Calculated density of states near the Fermi level and Fermi velocity of crystals that contain molybdenum

Listed below are the calculated density of states near the Fermi level and Fermi velocity of 14 crystals that contain molybdenum. All values come from MS2 calculations carried out in GPAW. Before these calculations, the structures were relaxed with PBEsol.

| crystal | structure | DOS within 0.2 eV of the Fermi level (states/eV per atom) | mean Fermi velocity (×10⁵ m/s) |
|---|---|---|---|
| MoP | WC type | 0.37 | 6.38 |
| MoN | NiAs type | 0.88 | 3.45 |
| MoS | NiAs type | 0.96 | 4.16 |
| TiMo | Cmmm | 1.11 | 4.64 |
| TiMoN2 | P-6m2 | 0.30 | 2.21 |
| NbMo2 | CdI2 type | 0.84 | 5.90 |
| IrMoSi | half-Heusler | 0.72 | 3.85 |
| CoMoSi | half-Heusler | 1.07 | 2.09 |
| MnMo | Cmmm | 0.79 | 5.27 |
| WMo2 | CdI2 type | 0.53 | 7.81 |
| TaMo2 | CdI2 type | 0.50 | 7.58 |
| TaMoN2 | P-6m2 | 0.46 | 4.64 |
| MoSiC2 | R3m | 0.37 | 3.19 |
| WMoC | P3m1 | 0.46 | 6.61 |

The highest density of states near the Fermi level in the table belongs to TiMo, at 1.11 states/eV per atom, and the lowest to TiMoN2, at 0.30 states/eV per atom. Knowing the Fermi velocity of a crystal in this table gives no clear indication of its density of states near the Fermi level.